**Calculated values of maximum gap near the Fermi level and distance to the site's neighbours: point defects in crystals that contain selenium**

This entry collects maximum gap near the Fermi level and distance to the site's neighbours for 13 point defects in crystals that contain selenium. The values come from HSE06 calculations carried out in VASP.

```json
[
  {"crystal": "BeSe", "crystal structure": "zinc blende", "defect": "12.5% I", "max. gap near the Fermi level (eV)": 2.21, "mean distance to neighbours (Å)": 2.63},
  {"crystal": "Mo3Se4", "crystal structure": "R-3", "defect": "I-doped, cell of 28 atoms", "max. gap near the Fermi level (eV)": 1.60, "mean distance to neighbours (Å)": 2.76},
  {"crystal": "PbSe", "crystal structure": "rock salt", "defect": "12.5% Na", "max. gap near the Fermi level (eV)": 0.51, "mean distance to neighbours (Å)": 3.03},
  {"crystal": "InAgSe2", "crystal structure": "I-42d", "defect": "S-doped, cell of 40 atoms", "max. gap near the Fermi level (eV)": 1.08, "mean distance to neighbours (Å)": 2.53},
  {"crystal": "ZnHgSeS", "crystal structure": "Cm", "defect": "25% Au, −3% biaxial strain in the (10-10) plane", "max. gap near the Fermi level (eV)": 0.47, "mean distance to neighbours (Å)": 2.53},
  {"crystal": "Ag2WSe4", "crystal structure": "–", "defect": "Ta-doped, sheet, cell of 28 atoms", "max. gap near the Fermi level (eV)": 1.42, "mean distance to neighbours (Å)": 2.42},
  {"crystal": "Bi2SeO2", "crystal structure": "I4/mmm", "defect": "25% Ga", "max. gap near the Fermi level (eV)": 1.47, "mean distance to neighbours (Å)": 1.90},
  {"crystal": "Ge2TeSe", "crystal structure": "–", "defect": "11.1% Br, sheet", "max. gap near the Fermi level (eV)": 0.99, "mean distance to neighbours (Å)": 2.96},
  {"crystal": "MgSe", "crystal structure": "zinc blende", "defect": "Te-doped, cell of 54 atoms", "max. gap near the Fermi level (eV)": 3.44, "mean distance to neighbours (Å)": 2.73},
  {"crystal": "CdSe", "crystal structure": "wurtzite", "defect": "12.5% Be", "max. gap near the Fermi level (eV)": 1.77, "mean distance to neighbours (Å)": 2.32},
  {"crystal": "SrCuSeF", "crystal structure": "P4/nmm", "defect": "12.5% Na", "max. gap near the Fermi level (eV)": 2.35, "mean distance to neighbours (Å)": 2.35},
  {"crystal": "MgPSe3", "crystal structure": "–", "defect": "Bi-doped, sheet, cell of 40 atoms", "max. gap near the Fermi level (eV)": 1.30, "mean distance to neighbours (Å)": 2.58},
  {"crystal": "ZnSe", "crystal structure": "zinc blende", "defect": "Cd-doped, cell of 54 atoms", "max. gap near the Fermi level (eV)": 2.37, "mean distance to neighbours (Å)": 2.61}
]
```

In this table there is no clear relation between the distance to the site's neighbours and the maximum gap near the Fermi level. Of the crystals listed, PbSe with 12.5% Na has the largest distance to the site's neighbours (3.03 Å) and Bi2SeO2 with 25% Ga the smallest (1.90 Å). A similar distance to the site's neighbours does not guarantee a similar maximum gap near the Fermi level: I-doped Mo3Se4 and Te-doped MgSe have a distance to the site's neighbours of 2.76 Å and 2.73 Å, but a maximum gap near the Fermi level of 1.60 eV and 3.44 eV.